13 crystals with the Heusler structure listed. Their Grüneisen parameter, elastic constant C44 and shear modulus were calculated with PET-OMAD-S, run in UPET 0.3.1. Mean atomic mass was taken from the chemical formula. No calculation involved.

| crystal | Grüneisen parameter at 300 K | C44 (GPa) | mean atomic mass (u) | shear modulus (GPa) |
|---|---|---|---|---|
| YInPd2 | 2.50 | 39 | 104 | 30.97 |
| Li2AgAu | 2.06 | 42 | 80 | 16.20 |
| RuWGe2 | 2.74 | 52 | 108 | 57.40 |
| Al2NiMo | 2.00 | 65 | 52 | 49.33 |
| ZrCdAg2 | 2.25 | 65 | 105 | 34.77 |
| LiIn2Ir | 1.97 | 70 | 107 | 37.86 |
| LiGa2Ru | 1.87 | 82 | 62 | 37.36 |
| VInFe2 | 2.10 | 85 | 69 | 78.51 |
| TiGaNi2 | 2.30 | 95 | 59 | 50.27 |
| LiCu2Si | 2.04 | 96 | 41 | 49.90 |
| LiAl2Pt | 1.71 | 99 | 64 | 50.06 |
| AlRu2W | 2.34 | 129 | 103 | 59.03 |
| VAlFe2 | 1.66 | 130 | 47 | 129.64 |

Largest value of elastic constant C44 is for VAlFe2 (130 GPa). Smallest is for YInPd2 (39 GPa). Sorting by shear modulus roughly sorts by elastic constant C44 too. A higher shear modulus mostly goes with a higher elastic constant C44. Not all pairs follow. For RuWGe2, shear modulus is 57.40 GPa and elastic constant C44 is 52 GPa. For LiGa2Ru, shear modulus is 37.36 GPa and elastic constant C44 is 82 GPa. So the higher shear modulus comes with the lower elastic constant C44 here. A further exception is VInFe2 versus LiAl2Pt. VInFe2 has shear modulus 78.51 GPa and elastic constant C44 85 GPa. LiAl2Pt has shear modulus 50.06 GPa and elastic constant C44 99 GPa. The higher shear modulus goes with the lower elastic constant C44 here too. Of these crystals, 4 contain aluminium. Their elastic constants C44 average 106 GPa, against 70 GPa for the others.